Table of crystals that contain oxygen with density, volume per atom and band gap

This table holds density, volume per atom and band gap of 8 crystals that contain oxygen. None of it is measured. I calculated everything with PBEsol in the unnamed code.

| crystal | structure | density (g/cm³) | volume per atom (Å³) | band gap (eV) |
|---|---|---|---|---|
| SiGe3O8 | C2/m | 5.74 | 9.01 | 2.25 |
| HfTiGe2O8 | C222 | 5.93 | 11.66 | 2.97 |
| MgZn3O4 | P-43m | 5.01 | 11.79 | 1.26 |
| Cs5RbO6 | Imm2 | 4.74 | 24.70 | 1.72 |
| LiNb2AgO6 | R3 | 5.74 | 11.47 | 2.11 |
| TiZn4SiO8 | F-43m | 5.42 | 10.18 | 2.52 |
| Hf2TiSiO8 | P2 | 6.56 | 11.84 | 2.69 |
| ScZrTaO6 | P4_2nm | 6.31 | 12.07 | 3.32 |

The density is highest for Hf2TiSiO8, with 6.56 g/cm³, and lowest for Cs5RbO6, with 4.74 g/cm³. The band gap and the density tend to rise together in this table. Compare TiZn4SiO8 and LiNb2AgO6. The band gap of TiZn4SiO8 is larger (2.52 eV against 2.11 eV), but its density, 5.42 g/cm³, is lower than that of LiNb2AgO6, 5.74 g/cm³.